Films that contain oxygen: electron affinity, minimum direct gap and ionisation energy

Listed are 17 films that contain oxygen. For each, electron affinity, minimum direct gap and ionisation energy were calculated with PBE+D3(BJ), using VASP. Structure relaxation was carried out with PBE prior to the calculations reported here.

| crystal | crystal structure | film | electron affinity (eV) | minimum direct gap (eV) | ionisation energy (eV) |
|---|---|---|---|---|---|
| ZnO(10-10) | wurtzite | 8.5 Å | 4.78 | 1.0 | 5.8 |
| AlBiO3(11-20) | R3c | 8.1 Å | 2.43 | 2.9 | 5.3 |
| LiInO2(001) | I4_1/amd | 9.5 Å | 4.17 | 1.6 | 5.2 |
| BaAgO2(001) | – | 9 Å, Ba at the surface | 3.34 | 0.9 | 4.2 |
| Bi2TeO2(101) | I4/mmm | 11.5 Å | 3.39 | 0.7 | 4.0 |
| RbLaO2(11-20) | R-3m | 7.5 Å | 1.15 | 2.1 | 3.2 |
| MgZnO2(10-10) | R-3m | 5.3 Å | 3.79 | 1.0 | 4.8 |
| SiO2(110) | rutile | 15.0 Å | 4.06 | 3.8 | 7.9 |
| SnO2(100) | rutile | 12.0 Å | 6.65 | 1.3 | 8.0 |
| AlInO3(001) | C2/m | 17.6 Å | 5.33 | 1.0 | 6.3 |
| SiGeO4(001) | P2_1 | 21.4 Å | 5.52 | 2.5 | 8.1 |
| Al2O3(11-20) | R-3c | 9.6 Å | 3.71 | 3.2 | 6.9 |
| LiAlO2(001) | P4_12_12 | 6.3 Å | 2.48 | 3.8 | 6.3 |
| Cs2O(11-20) | R-3m | 8.5 Å | 1.43 | 0.7 | 2.0 |
| LaAlO3(100) | I4/mcm | 10.8 Å | 2.38 | 3.8 | 6.1 |
| MgZn2O3(11-20) | P3m1 | 9.8 Å | 4.05 | 1.6 | 5.6 |
| SnSiO4(100) | P-42_1m | 9.1 Å | 5.54 | 1.8 | 7.4 |

Ionisation energy: maximum 8.1 eV for SiGeO4(001), minimum 2.0 eV for Cs2O(11-20). Crystals with a higher ionisation energy tend to have a larger electron affinity. One exception: ionisation energy is 6.3 eV for LiAlO2(001) and 5.2 eV for LiInO2(001), while electron affinity is 2.48 eV for LiAlO2(001) and 4.17 eV for LiInO2(001), so the electron affinity of LiAlO2(001) is smaller despite its higher ionisation energy. SiO2(110) and SnO2(100) have nearly the same ionisation energy (7.9 eV and 8.0 eV) but clearly different electron affinity (4.06 eV and 6.65 eV).